The table below holds the lattice parameter b and transverse speed of sound of 11 crystals of space group Cm that contain nitrogen. All values were calculated with PET-OMat-S+D3(BJ) in UPET.

| crystal | b (Å) | transverse speed of sound (km/s) |
|---|---|---|
| Sc2GaIn2N5 | 3.2014 | 3.985 |
| YSc3InN5 | 3.2602 | 4.665 |
| AlGa2P2N | 3.6316 | 3.870 |
| ScAl2GaIn2N6 | 3.3157 | 3.704 |
| Al2GaIn2N5 | 3.2697 | 3.960 |
| Sc5AlGaN7 | 3.1156 | 5.432 |
| B2PN | 2.6958 | 5.999 |
| Sc2Al2GaInN6 | 3.3184 | 3.670 |
| LaSc5GaN7 | 3.1825 | 4.262 |
| ScAlInN3 | 3.3668 | 3.646 |
| Al3GaIn2N6 | 3.2524 | 4.122 |

No crystal in the table exceeds the transverse speed of sound of B2PN (5.999 km/s), and none falls below that of ScAlInN3 (3.646 km/s). The transverse speed of sound and the lattice parameter b tend to move in opposite directions across the table. An exception is YSc3InN5: its transverse speed of sound is higher than that of Sc2GaIn2N5 (4.665 km/s against 3.985 km/s), yet its lattice parameter b is larger (3.2602 Å against 3.2014 Å). The 7 crystals that contain indium have a mean transverse speed of sound of 3.965 km/s, the others one of 4.891 km/s.